Here we look at 10 point defects in crystals that contain manganese. For each one the table gives outward shift of the neighbours, defect formation energy and maximum shift of a host atom, calculated with PET-OMat-S using UPET 0.3.1.

| crystal | crystal structure | defect | mean outward shift of neighbours (Å) | defect formation energy (eV) | max. shift of a host atom (Å) |
|---|---|---|---|---|---|
| MnBi2Te4 | – | Te vacancy (next to 3 Bi), sheet, cell of 27 atoms | -0.13 | 1.349 | 0.2 |
| Na2MnZnSb2 | P-4m2 | Zn vacancy, cell of 23 atoms | -0.06 | 0.692 | 0.1 |
| MnAlGe | P4/nmm | Mn vacancy, cell of 23 atoms | -0.04 | 1.036 | 0.1 |
| Hf2Mn | Fd-3m | Hf vacancy (6-fold site), cell of 23 atoms | -0.11 | 2.513 | 0.1 |
| Ta4MnS8 | P6_3/mmc | Mn-on-Ta antisite (site 2 of 2), cell of 26 atoms | -0.11 | 2.317 | 0.1 |
| MnAlAu2 | Heusler | Au-on-Al antisite, cell of 32 atoms | 0.11 | 0.723 | 0.1 |
| Nb2MnCoSb2 | R3m | Mn-on-Co antisite, cell of 24 atoms | -0.02 | 0.429 | 0.0 |
| MnNi | CsCl type | Mn vacancy, cell of 31 atoms | -0.02 | 1.372 | 0.0 |
| MnCoNi6 | P4/mmm | Ni-on-Mn antisite, cell of 32 atoms | -0.02 | 0.498 | 0.0 |
| MnFe2Co6Si3 | I4/mmm | Fe-on-Si antisite (site 1 of 2), cell of 24 atoms | 0.01 | 1.404 | 0.0 |

The maximum shift of a host atom and the outward shift of the neighbours tend to move in opposite directions. A crystal with a larger maximum shift of a host atom usually has a smaller outward shift of the neighbours. The tendency does not hold everywhere. Take the Au-on-Al antisite in MnAlAu2 and the Mn-on-Co antisite in Nb2MnCoSb2. The maximum shift of a host atom of the Au-on-Al antisite in MnAlAu2 is 0.1 Å and that of the Mn-on-Co antisite in Nb2MnCoSb2 is 0.0 Å, so the Au-on-Al antisite in MnAlAu2 has the larger maximum shift of a host atom. Even so, the outward shift of the neighbours of the Au-on-Al antisite in MnAlAu2 is larger than that of the Mn-on-Co antisite in Nb2MnCoSb2, 0.11 Å compared with -0.02 Å. The Au-on-Al antisite in MnAlAu2 has the largest outward shift of the neighbours in the table, 0.11 Å. At the other end, the Te vacancy in MnBi2Te4 has the smallest outward shift of the neighbours, -0.13 Å. All defects here carry no charge, and their energies refer to atoms exchanged with the pure elements.